### A table of maximum atomic spin moment and maximum gap near the Fermi level for point defects in crystals that contain indium

Below are 9 point defects in crystals that contain indium. For each one the table gives the maximum atomic spin moment and maximum gap near the Fermi level, as calculated with PBE+D3(BJ) in CP2K 2026.2. The structures used here had been relaxed beforehand with a different method, PBEsol.

| crystal | crystal structure | defect | max. spin moment of an atom (μB) | max. gap near the Fermi level (eV) |
|---|---|---|---|---|
| In2Ge2O7 | Fd-3m | Mg-doped, cell of 44 atoms | 0.1 | 1.446 |
| AlGaIn2O6 | R3 | Cd-doped, cell of 40 atoms | 0.1 | 1.794 |
| AlGa2InO6 | R3 | Cd-doped, cell of 40 atoms | 0.1 | 2.477 |
| Al2GaIn3N6 | Cm | C-doped, cell of 48 atoms | 0.4 | 0.315 |
| Al2Ga2InN5 | Cm | 10% C | 0.4 | 1.431 |
| Al3InO6 | R3 | Pb-doped, cell of 40 atoms | 0.4 | 1.703 |
| AlIn3As3P | P3m1 | In vacancy (site 1 of 3), cell of 31 atoms | 0.6 | 0.317 |
| InAlN2 | Cm | In vacancy (site 1 of 3), cell of 35 atoms | 0.7 | 0.619 |
| GaInN2 | P3m1 | In vacancy, cell of 35 atoms | 0.8 | 0.220 |

Of all entries, Cd-doped AlGa2InO6 has the largest maximum gap near the Fermi level at 2.477 eV, and the In vacancy in GaInN2 has the smallest maximum gap near the Fermi level at 0.220 eV. In most cases, the crystals with a larger maximum atomic spin moment show a smaller maximum gap near the Fermi level. Exceptions exist. Take the In vacancy in InAlN2: its maximum atomic spin moment, 0.7 μB, is larger than that of C-doped Al2GaIn3N6, 0.4 μB. Yet its maximum gap near the Fermi level, 0.619 eV, is larger than that of C-doped Al2GaIn3N6, 0.315 eV. Splitting the table, the 4 entries that contain oxygen come out at a mean maximum gap near the Fermi level of 1.855 eV, compared with 0.580 eV for the remainder.